# Crystals that contain gold and their elastic constant C13, bulk modulus and maximum zone-centre phonon frequency without LO shift

This page gathers elastic constant C13, bulk modulus and maximum zone-centre phonon frequency without LO shift for 10 crystals that contain gold. None of these numbers are measured. They come from PET-OMat-S calculations run in UPET.

| crystal | structure | C13 (GPa) | bulk modulus (GPa) | max. phonon at Γ, no LO shift (cm⁻¹) |
|---|---|---|---|---|
| Au3PS3 | R3c | 24.90 | 30.8 | 417.3 |
| CoCu2Au3Sn6 | P-3m1 | 61.16 | 78.8 | 245.1 |
| CdNi2Au2Ge | P-6m2 | 99.09 | 132.1 | 226.4 |
| CaAuSb | P6_3mc | 26.07 | 45.5 | 190.1 |
| AlAu5 | P-62m | 118.95 | 127.4 | 172.5 |
| In4AuSb5 | R3m | 29.80 | 40.2 | 163.6 |
| InAg2Au | P3m1 | 73.18 | 67.9 | 153.3 |
| CuAuI2 | P3m1 | 28.12 | 35.3 | 142.5 |
| InAu2BiSb2 | R3m | 58.60 | 60.2 | 118.1 |
| In3Au2Sb | R3m | 43.93 | 52.7 | 115.5 |

The bulk modulus ranges from 30.8 GPa for Au3PS3 up to 132.1 GPa for CdNi2Au2Ge. If you compare pairs of crystals, the one with the higher bulk modulus mostly also has the higher elastic constant C13. Compare CoCu2Au3Sn6 with InAg2Au: CoCu2Au3Sn6 has a higher bulk modulus (78.8 GPa versus 67.9 GPa), and still its elastic constant C13 of 61.16 GPa is lower than the 73.18 GPa of InAg2Au.